## Results for crystals that contain oxygen: elastic constant C11 and Young's modulus

The table covers 19 crystals that contain oxygen. Its columns give the elastic constant C11 and Young's modulus. Every value comes from a calculation with PET-MAD-S 1.6 in UPET 0.3.1.

```
crystal           structure  C11 (GPa)  Young's modulus (GPa)
Ba2AuClO2              R-3m       71.6                     36
SnO2                  Fd-3m      102.6                     43
ZrSiO4                F-43m      120.9                     51
InAgO2                 R-3m      170.9                     77
MoGePbO6               P312      229.1                    107
HfCdMoO6               P312      270.7                    123
MoGeO2                 R-3m      225.8                    158
GaCuO2                 R-3m      252.2                    180
Mg4V2O9               P-3c1      296.3                    199
Mg4Sb2O9              P-3c1      287.9                    232
VGaPb2O6             P4/mmm      277.4                    238
BaNbO3     cubic perovskite      324.7                    238
NaMoO3     cubic perovskite      369.5                    239
TeO3                   R-3c      228.8                    247
BaHfMoO6              F-43m      390.1                    261
MoO3              ReO3 type      532.9                    280
HfO2               P4_2/mnm      283.4                    281
TiO2               P4_2/mnm      277.7                    298
MoTe2O9              P4/mmm      555.0                    315
```

The Young's modulus tends to follow the elastic constant C11. It is mostly higher where the elastic constant C11 is higher. Mg4V2O9 is an exception. Its elastic constant C11 is higher than that of TeO3, 296.3 GPa against 228.8 GPa. Yet its Young's modulus is lower, 199 GPa against 247 GPa. Another counterexample is NaMoO3 compared with TiO2. NaMoO3 has the higher elastic constant C11 (369.5 GPa vs. 277.7 GPa). Its Young's modulus is lower (239 GPa vs. 298 GPa). The elastic constant C11 is almost equal for MoGePbO6 (229.1 GPa) and TeO3 (228.8 GPa). The Young's modulus is not: 107 GPa for MoGePbO6, 247 GPa for TeO3.